### Calculated values of band gaps for crystals that contain sulfur

The table below lists the band gaps of 10 crystals that contain sulfur, which I calculated with vdW-DF-cx in Quantum ESPRESSO 7.5. The structures used here are those obtained from an earlier relaxation with rev-vdW-DF2. I derived the mean atomic mass from the chemical formula, not from the calculations.

```
crystal          band gap (eV)  mean atomic mass (u)
CoSBr (Pmmn)              0.00                  57.0
Zr2SeS3 (P-6m2)           0.00                  59.6
Ge4Se3S (Pm)              0.76                  69.9
Ge2BiSbS5 (R3m)           0.00                  70.7
PdPtSe2S2 (P-1)           0.29                  87.3
Re2SeS3 (P-6m2)           0.00                  91.3
InBiS2 (P3m1)             1.07                  97.0
CdPb5S6 (Cmm2)            0.23                 111.7
HgBiS2 (P3m1)             0.00                 118.4
Pb4TeSe2S (Pm)            0.27                 143.3
```

For these crystals, knowing the band gap says little about the mean atomic mass.